### Computed density and mean nearest-neighbour distance of crystals that contain copper

The table lists 13 crystals that contain copper with their density and mean nearest-neighbour distance, calculated with r2SCAN in GPAW. The mean atomic mass is not a result of the calculations. It follows from the formula.

| crystal | structure | density (g/cm³) | mean nearest-neighbour distance (Å) | mean atomic mass (u) |
|---|---|---|---|---|
| InCuAu2Sb | P3m1 | 11.250 | 2.7168 | 138.8 |
| InCuPt | half-Heusler | 11.721 | 2.5804 | 124.5 |
| TaCu | P4/nmm | 13.442 | 2.6382 | 122.2 |
| Cu2HgSnTe4 | Ama2 | 6.575 | 2.6435 | 119.6 |
| CuAgHgGeSe4 | Ama2 | 6.258 | 2.4488 | 95.1 |
| CdCu2SnSe4 | I-42m | 5.690 | 2.4745 | 84.3 |
| InCuO | P4_222 | 6.088 | 1.9851 | 64.8 |
| Cu8SiGe3 | I4mm | 7.769 | 2.4255 | 62.9 |
| AlCuSe2 | R3m | 4.703 | 2.3662 | 62.1 |
| CuCl | rock salt | 4.991 | 2.5442 | 49.5 |
| AlCu | C2/m | 5.455 | 2.4527 | 45.3 |
| LiCu2 | P6/mmm | 5.947 | 2.4332 | 44.7 |
| CuO | Cmce | 6.440 | 1.9655 | 39.8 |

Comparing any two crystals, the one with the higher mean atomic mass usually has the larger mean nearest-neighbour distance too. For InCuO and AlCu, the mean atomic mass is 64.8 u and 45.3 u, and the mean nearest-neighbour distance is 1.9851 Å and 2.4527 Å. Here the crystal with the higher mean atomic mass has the smaller mean nearest-neighbour distance, against the tendency. InCuAu2Sb has the largest mean nearest-neighbour distance in the table, 2.7168 Å, and CuO the smallest, 1.9655 Å.